The table lists the static permittivity, Young's modulus and Poisson's ratio of 14 crystals of three elements, as calculated with PBEsol in the unnamed plane-wave code.

```
crystal	static relative permittivity	Young's modulus (GPa)	Poisson's ratio
ScInN2 (Fd-3m)	43.73	278	0.2641
Y2InN3 (P-3m1)	43.23	242	0.2654
ThHf2O6 (P-31m)	23.14	188	0.3194
Ba2SrO3 (Cmcm)	22.01	89	0.3118
Hf3Si3N8 (R3)	19.65	190	0.3007
ThSn2O6 (P-31m)	15.12	174	0.3265
TaBO4 (I4_1/amd)	14.50	416	0.2616
Sr4TeS3 (Pm-3m)	14.28	74	0.2352
La2Si2O7 (P2_1/m)	11.12	110	0.3145
CsZnF3 (cubic perovskite)	10.39	93	0.2983
CsInS2 (I4/mcm)	8.33	33	0.2721
Mg4Te3S (Cm)	8.14	33	0.3591
MgZnO2 (R3m)	7.74	115	0.3541
ZrSiO4 (P2)	6.59	32	0.3576
```

The highest static permittivity in the table is found for ScInN2 (43.73), the lowest for ZrSiO4 (6.59). A tendency can be seen for the static permittivity to be higher in crystals whose Young's modulus is higher. This does not hold for every pair. TaBO4 has a higher Young's modulus than ThHf2O6 (416 GPa against 188 GPa), but a lower static permittivity (14.50 against 23.14).